**Calculated values: electron affinity and band gap of sheets that contain germanium**

The table below lists the electron affinity and band gap of 8 sheets that contain germanium, calculated with LDA in SIESTA. Before these calculations, all structures had been relaxed using PBE+D3(BJ).

\begin{tabular}{lrrr}
\hline
crystal & form & electron affinity (eV) & band gap (eV) \\
\hline
GaGeTe & single layer & 4.25 & 0.8 \\
GeP & 2 layers & 4.29 & 0.7 \\
SiGe5P6 & 2 layers & 4.38 & 0.7 \\
GePbAs2 & 2 layers & 4.68 & 0.1 \\
CrGeTe3 & 2 layers & 4.85 & 0.2 \\
GeSn3Se7S & 2 layers & 5.76 & 0.3 \\
GeSn2Se6 & single layer & 5.69 & 0.4 \\
SiGe2P3 & single layer & 4.07 & 1.7 \\
\hline
\end{tabular}

Among these crystals, GeSn3Se7S shows the largest electron affinity (5.76 eV), while SiGe2P3 shows the smallest (4.07 eV). As a rule, though with some exceptions, the electron affinity is smaller for crystals whose band gap is larger. Compared with GePbAs2, GeSn3Se7S has a larger band gap (0.3 eV versus 0.1 eV) but a larger electron affinity (5.76 eV versus 4.68 eV), contrary to the general pattern. Taken as a group, the 3 crystals that contain phosphorus average 4.25 eV in electron affinity. The others average 5.05 eV.